For 6 crystals of space group R-3 that contain palladium, the density and band gap given below were calculated with PBE using Quantum ESPRESSO. A band gap from PBE is typically smaller than the measured one.

\begin{tabular}{lrr}
\hline
crystal & density (g/cm³) & band gap (eV) \\
\hline
HfPdO3 & 8.60 & 0.0 \\
Y3Pd4 & 7.85 & 0.0 \\
BePdF6 & 4.43 & 1.4 \\
CaPdBr6 & 4.33 & 0.7 \\
CaPdF6 & 3.43 & 2.0 \\
CaPdCl6 & 2.94 & 1.1 \\
\hline
\end{tabular}

A higher density tends to go with a smaller band gap in this table. For BePdF6 and CaPdBr6, the density is 4.43 g/cm³ and 4.33 g/cm³, and the band gap is 1.4 eV and 0.7 eV. Here the crystal with the higher density has the larger band gap, against the tendency. One element descends its group in the series CaPdF6 2.0 eV, CaPdCl6 1.1 eV, CaPdBr6 0.7 eV, and the band gap becomes smaller at each step. Averaged over the 3 crystals that contain calcium, the band gap is 1.3 eV. For the remaining crystals the mean is 0.5 eV.